# Table of formation energies: crystals of space group P4/mmm

The table gives formation energies for 15 crystals of space group P4/mmm, calculated with PBEsol in Quantum ESPRESSO 7.5. Unlike the other columns, mean atomic mass follows from the formula alone.

```
crystal    mean atomic mass (u)  formation energy (eV/atom)
LiCdAu6                     163                     -0.2415
Ca3GaN3                      33                     -0.8180
Zr2TiIn                      86                     -0.1774
Ba2TaAlO6                    58                     -3.0635
Li6BrClO2                    19                     -1.8274
HfTi2PbS6                    67                     -0.8258
LiInSe                       67                     -0.4817
La6AlSn                     122                     -0.3605
La2In8Ir                    126                     -0.4719
CsAgPb2I6                   142                     -0.6182
Al4Co3Ru                     48                     -0.5937
HfTiH4                       38                     -0.6031
CoNi6Pt                      76                     -0.0262
Sc2BN3                       24                     -0.8374
AlCuPt6                     158                     -0.3866
```

The formation energy ranges from -3.0635 eV/atom for Ba2TaAlO6 to -0.0262 eV/atom for CoNi6Pt. The formation energy and the mean atomic mass broadly rise together in this table. CoNi6Pt and CsAgPb2I6 are an exception. The formation energy of CoNi6Pt, -0.0262 eV/atom, exceeds that of CsAgPb2I6, -0.6182 eV/atom, yet the mean atomic mass of CoNi6Pt is lower: 76 u against 142 u. A calculated crystal is not necessarily one that can be made, and some of those here exist only on paper.